# Computed bulk modulus, volume per atom and elastic constant C11 across crystals that contain zinc

Runs with PET-OMAD-S in UPET give the bulk modulus, volume per atom and elastic constant C11 of 13 crystals that contain zinc shown below.

| crystal | structure | bulk modulus (GPa) | volume per atom (Å³) | C11 (GPa) |
|---|---|---|---|---|
| KZnSb | P4/nmm | 24.0 | 27.90 | 48.6 |
| Zn2TeS | P-4m2 | 59.7 | 23.37 | 112.1 |
| ZnCdTe2 | P-4m2 | 42.7 | 31.02 | 70.8 |
| MgZnCdTe3 | P6_3mc | 40.0 | 31.83 | 59.7 |
| MgZnCdTe3 | P3m1 | 39.9 | 31.82 | 63.0 |
| ZnCdTeSe | P3m1 | 47.4 | 28.09 | 68.2 |
| ZnCd3TeSe3 | P3m1 | 50.5 | 28.11 | 71.6 |
| Zn2Cd4Te3Se3 | P3m1 | 46.8 | 29.11 | 67.3 |
| CaZn2Ga2 | P4/nmm | 60.0 | 18.35 | 91.3 |
| ZnHgS2 | P4/mmm | 84.2 | 18.17 | 128.0 |
| ZnCd2TeSe2 | P3m1 | 50.2 | 28.07 | 78.1 |
| Mg3ZnSe4 | P-43m | 49.4 | 25.18 | 61.6 |
| ZnGaInTe4 | I-4 | 35.5 | 31.02 | 54.4 |

The largest volume per atom belongs to MgZnCdTe3 (P6_3mc) (31.83 Å³), the smallest to ZnHgS2 (18.17 Å³). Across the table, volumes per atom and bulk moduli mostly move in opposite directions. Compare ZnCdTe2 with KZnSb: the volume per atom of ZnCdTe2 is larger at 31.02 Å³ (against 27.90 Å³), but its bulk modulus of 42.7 GPa is higher than the 24.0 GPa of KZnSb.